Crystals that contain sulfur: density and mean nearest-neighbour distance

Using PET-OMat-S+D3(BJ) in UPET 0.3.1, I worked out the density and mean nearest-neighbour distance for 14 crystals that contain sulfur, and these calculated values make up the table below. Unlike the other columns, the mean atomic mass comes straight from the formula rather than from the calculations.

| crystal | structure | mean atomic mass (u) | density (g/cm³) | mean nearest-neighbour distance (Å) |
|---|---|---|---|---|
| Hg6Te2Se3S | P3m1 | 144.0 | 7.76 | 2.6756 |
| HgS | wurtzite | 116.3 | 7.44 | 2.5636 |
| CdAu2SnS4 | I-42m | 94.2 | 6.54 | 2.4737 |
| BiSbSe2S | R3m | 104.1 | 6.53 | 2.8081 |
| Bi4Se3SCl4 | Pm | 103.9 | 6.36 | 2.8052 |
| Zr2Hf3S10 | C2/m | 69.2 | 5.32 | 2.5395 |
| HfSn2SeS5 | Cm | 72.8 | 5.27 | 2.5728 |
| GaIn3Se2S2 | P3m1 | 79.5 | 4.96 | 2.5578 |
| InS | R3m | 73.4 | 4.66 | 2.5356 |
| Ga2SeS | P-6m2 | 62.6 | 4.52 | 2.4109 |
| Zn3Cd2S5 | R3m | 58.1 | 4.46 | 2.3677 |
| Zn2CdS3 | Cmc2_1 | 56.6 | 4.43 | 2.3663 |
| V2Sn2SeS7 | P3m1 | 53.6 | 4.42 | 2.4772 |
| LiGaS2 | I-42d | 35.2 | 3.00 | 2.3102 |

Broadly speaking, the density and the mean atomic mass rise together, though there are some exceptions. One exception concerns Zr2Hf3S10 and GaIn3Se2S2. The density is higher for Zr2Hf3S10 (5.32 g/cm³) than for GaIn3Se2S2 (4.96 g/cm³), while the mean atomic mass of Zr2Hf3S10, at 69.2 u, is lower than that of GaIn3Se2S2, at 79.5 u. Because density is the mean atomic mass divided by the volume per atom, the lower density of GaIn3Se2S2 follows from its larger volume per atom (26.642 Å³, against 21.626 Å³ for Zr2Hf3S10), which outweighs its heavier atoms. Taking the 3 crystals that contain gallium on their own gives a mean density of 4.16 g/cm³, while the rest of the table averages 5.74 g/cm³.